Crystals that contain chlorine and their density, formation energy and mean nearest-neighbour distance

Listed here are 14 crystals that contain chlorine with their density, formation energy and mean nearest-neighbour distance, calculated with PET-OMat-S in UPET.

```
crystal              density (g/cm³)  formation energy (eV/atom)  mean nearest-neighbour distance (Å)
Li2PH2Cl (Pm)                  1.535                       −0.69                               1.9160
Hg2PCl (R3m)                   6.462                       −0.19                               2.5765
CsK2GaCl6 (Fm-3m)              2.330                       −1.70                               2.7919
Na3LiBr3Cl (R3m)               2.287                       −1.70                               2.5998
K2AuPCl6 (Fm-3m)               3.259                       −1.13                               2.6794
CuAg3Cl4 (P-43m)               4.325                       −0.57                               2.4465
Na4MnNiCl8 (P2/m)              2.585                       −1.55                               2.5706
CsScCl3 (P6_3/mmc)             3.055                       −2.16                               2.8403
Ga2PCl (R-3m)                  4.159                       −0.36                               2.6562
K4Na2MnCl8 (I4/mmm)            1.963                       −1.88                               2.8367
Li6IBrCl4 (Cmmm)               2.738                       −1.76                               2.5249
Rb2Sn4Br5Cl5 (Cm)              3.738                       −1.32                               2.8214
KCl (CsCl type)                2.191                       −2.03                               3.3232
Rb2Sr2I3Cl3 (Pmmm)             3.040                       −2.03                               3.2140
```

At −0.19 eV/atom, the formation energy of Hg2PCl is the highest in the set. The formation energy of CsScCl3 is the lowest, at −2.16 eV/atom. In general, a higher formation energy goes with a smaller mean nearest-neighbour distance, with some exceptions. The tendency does not hold for K2AuPCl6 and Li6IBrCl4. Although the formation energy of K2AuPCl6 is higher (−1.13 eV/atom against −1.76 eV/atom), its mean nearest-neighbour distance is larger (2.6794 Å against 2.5249 Å). Averaged over the 4 crystals that contain phosphorus, the formation energy is −0.59 eV/atom. The other crystals average −1.67 eV/atom.